PBE+D3(BJ) calculations with GPAW were performed for 10 crystals of two elements, and the resulting density and mean nearest-neighbour distance are given in the table.

```
crystal,structure,density (g/cm³),mean nearest-neighbour distance (Å)
WO2,R3m,10.4,2.045
PtS2,Pa-3,8.7,2.399
HgS,P3_221,8.2,2.424
AlAg,P4/mmm,6.9,2.824
GaSe,rock salt,6.1,2.723
CuF,wurtzite,6.0,1.927
HfI4,P2/c,5.7,2.768
ZrCl,zinc blende,4.5,2.468
ZnS,P6_3mc,4.2,2.327
TaCl5,P2_1/c,3.5,2.296
```

With 2.824 Å, the mean nearest-neighbour distance of AlAg is the largest in the set. The smallest mean nearest-neighbour distance, 1.927 Å, is calculated for CuF. A clear connection between mean nearest-neighbour distance and density cannot be established from these data.